**Calculated volumes per atom of crystals of space group I4/mmm that contain tin**

Below are 9 crystals of space group I4/mmm that contain tin with their volumes per atom. The values were calculated with SCAN, using VASP. The mean atomic mass is listed for reference. It was not computed. It is fixed by the formula.

| crystal | volume per atom (Å³) | mean atomic mass (u) |
|---|---|---|
| Sr2SnO4 | 14.837 | 51.1 |
| VRh2Sn | 14.938 | 93.9 |
| Ba2SnO4 | 16.390 | 65.3 |
| Sn4PbS5 | 24.841 | 84.2 |
| SnPb2S3 | 25.698 | 104.9 |
| SnPb2SeS2 | 26.483 | 112.7 |
| Sn | 26.848 | 118.7 |
| Sn4PbSe5 | 27.454 | 107.7 |
| Sn4PbTe5 | 32.416 | 132.0 |

There is a trend here. As the mean atomic mass goes up, the volume per atom tends to go up too. Expect some exceptions. Here is a case that breaks the rule. VRh2Sn has a mean atomic mass of 93.9 u, Ba2SnO4 one of 65.3 u. So the mean atomic mass is higher for VRh2Sn. Its volume per atom is 14.938 Å³, though, and that is smaller than 16.390 Å³ for Ba2SnO4. Start with the extremes. Sn4PbTe5 has the largest volume per atom in the table, at 32.416 Å³. Sr2SnO4 has the smallest, at 14.837 Å³. In this table, 5 crystals contain lead. Their mean volume per atom is 27.378 Å³. The remaining crystals average 18.253 Å³. In the series Sn4PbS5 24.841 Å³, Sn4PbSe5 27.454 Å³, Sn4PbTe5 32.416 Å³, one element moves down its group. With each step the volume per atom gets larger.